Minimum direct gaps of crystals that contain sulfur, calculated values

The following table gives minimum direct gaps for 9 crystals that contain sulfur. The values were obtained from PBE+D3(BJ) calculations performed with SIESTA. Prior to these calculations, all structures were relaxed using PBEsol. The values of mean atomic mass derive from the composition, not from the calculations.

| crystal | minimum direct gap (eV) | mean atomic mass (u) |
|---|---|---|
| MgZn3S4 (Pmn2_1) | 2.758 | 43.6 |
| ZnGa2S4 (I-42m) | 2.178 | 47.6 |
| MgZnSeS (R3m) | 1.873 | 50.2 |
| MgCdS2 (P3m1) | 2.175 | 50.2 |
| Zn5Se2S3 (R3m) | 1.868 | 58.1 |
| BaSeS3 (P2_1/m) | 0.842 | 62.5 |
| La2S2O (Pnma) | 2.016 | 71.6 |
| GaAuS3 (Cc) | 0.353 | 72.6 |
| Cd2SeS (P3m1) | 0.971 | 84.0 |

- The table shows minimum direct gap and mean atomic mass moving in opposite directions: where the minimum direct gap is larger, the mean atomic mass is mostly lower.
- La2S2O and Zn5Se2S3 run against this tendency. The minimum direct gap of La2S2O is larger (2.016 eV against 1.868 eV), yet its mean atomic mass is higher (71.6 u against 58.1 u).
- In terms of minimum direct gap, MgZn3S4 (2.758 eV) and GaAuS3 (0.353 eV) mark the two ends of the range.
- Averaged over the 4 crystals that contain zinc, the minimum direct gap is 2.169 eV. For the remaining crystals the mean is 1.271 eV.